The band gap and ionisation energy of films with (11-20) faces that contain oxygen

The table below lists the band gap and ionisation energy of 15 films with (11-20) faces that contain oxygen. All values were calculated with r2SCAN in VASP 6.6.1. Before these calculations, the crystal structures had been relaxed with a different method, PBEsol.

\begin{tabular}{lrrrr}
\hline
crystal & crystal structure & film & band gap (eV) & ionisation energy (eV) \\
\hline
Y3Al3S2O7(11-20) & – & 8 Å, S at the surface & 3.56 & 7.8 \\
BeO(11-20) & wurtzite & 8.1 Å & 6.79 & 7.7 \\
AlGaO3(11-20) & R3c & 9.8 Å & 2.85 & 7.4 \\
Al2O3(11-20) & R-3c & 9.6 Å & 3.95 & 7.3 \\
YAlO3(11-20) & – & 8 Å, O at the surface & 4.64 & 6.7 \\
MgZn3O4(11-20) & P3m1 & 4.9 Å & 2.33 & 6.0 \\
TaAgO3(11-20) & R-3c & 8.2 Å & 2.16 & 6.0 \\
AlInO3(11-20) & R3m & 9.7 Å & 1.87 & 5.9 \\
Sc2TeSeO(11-20) & R3m & 3.7 Å & 1.76 & 5.8 \\
LiInO2(11-20) & R-3m & 6.4 Å & 1.99 & 5.8 \\
NaYSO(11-20) & P3m1 & 8.5 Å & 3.33 & 5.0 \\
CoAgO2(11-20) & R-3m & 8.5 Å & 0.51 & 4.8 \\
AlBiO3(11-20) & R3c & 5.4 Å & 2.80 & 4.7 \\
AlInCu2O4(11-20) & R-3m & 6.1 Å & 0.56 & 4.6 \\
NaCoO2(11-20) & R-3m & 8.7 Å & 0.46 & 3.6 \\
\hline
\end{tabular}

The band gap runs from 0.46 eV for NaCoO2(11-20) up to 6.79 eV for BeO(11-20). As a general tendency, the ionisation energy is higher where the band gap is larger. The trend is not followed by NaYSO(11-20) and TaAgO3(11-20). The band gap of NaYSO(11-20) is larger (3.33 eV, against 2.16 eV for TaAgO3(11-20)), while the ionisation energy of NaYSO(11-20), at 5.0 eV, is lower than the 6.0 eV of TaAgO3(11-20). If you take only the 3 crystals that contain yttrium, their band gap averages 3.84 eV, compared with 2.34 eV for the rest.